# Crystals of space group Pnma: isotopically pure lattice thermal conductivity at 300 K, mean nearest-neighbour distance, formation energy and density

Each row is one of 6 crystals of space group Pnma, and the columns give its isotopically pure lattice thermal conductivity at 300 K, mean nearest-neighbour distance, formation energy and density as calculated with PET-MAD-S 1.6 using UPET.

\begin{tabular}{lrrrr}
\hline
crystal & lattice thermal conductivity at 300 K, single isotopes (W/(m K)) & mean nearest-neighbour distance (Å) & formation energy (eV/atom) & density (g/cm³) \\
\hline
CuPS & 9 & 2.14 & -0.332 & 4.056 \\
CuPSe & 7 & 2.22 & -0.199 & 4.960 \\
CuAsS2 & 3 & 2.24 & -0.246 & 4.239 \\
CuSbS2 & 3 & 2.33 & -0.342 & 4.946 \\
CuBiS2 & 2 & 2.37 & -0.386 & 6.337 \\
YCuS2 & 2 & 2.39 & -1.570 & 4.426 \\
\hline
\end{tabular}

YCuS2 has the largest mean nearest-neighbour distance, 2.39 Å, and CuPS the smallest, 2.14 Å. There is a clear tendency in the table. Crystals whose mean nearest-neighbour distance is larger usually have an isotopically pure lattice thermal conductivity at 300 K that is lower. A series in which one element moves down its group shows the mean nearest-neighbour distance increasing at every step: CuAsS2 2.24 Å, CuSbS2 2.33 Å, CuBiS2 2.37 Å.